Table of transverse speed of sound and Poisson's ratio: crystals of three elements

SevenNet-0 calculations in SevenNet gave the transverse speed of sound and Poisson's ratio listed here for 9 crystals of three elements.

\begin{tabular}{lrr}
\hline
crystal & transverse speed of sound (km/s) & Poisson's ratio \\
\hline
TaNb3Se8 (P2/m) & 2.4 & 0.1908 \\
TiVO4 (Cmcm) & 2.8 & 0.3371 \\
Mg3Se2S (P3m1) & 2.5 & 0.3393 \\
MnCo2Sn3 (Imma) & 2.1 & 0.3577 \\
CoSiGe (P4/mmm) & 1.9 & 0.4167 \\
HfWO4 (Pc) & 2.0 & 0.3797 \\
CeGeO4 (I4\_1/a) & 2.9 & 0.3392 \\
TiNbO4 (P2\_1) & 3.2 & 0.2974 \\
HfTi2N3 (I4/mmm) & 3.8 & 0.3134 \\
\hline
\end{tabular}

Of all entries, HfTi2N3 has the highest transverse speed of sound, at 3.8 km/s, while CoSiGe has the lowest, at 1.9 km/s. Where the transverse speed of sound is higher, the Poisson's ratio tends to be lower. CeGeO4 goes against this: its transverse speed of sound is higher than that of TaNb3Se8 (2.9 km/s against 2.4 km/s), yet its Poisson's ratio is higher (0.3392 against 0.1908). The 3 crystals that contain titanium have a mean transverse speed of sound of 3.3 km/s, the others one of 2.3 km/s.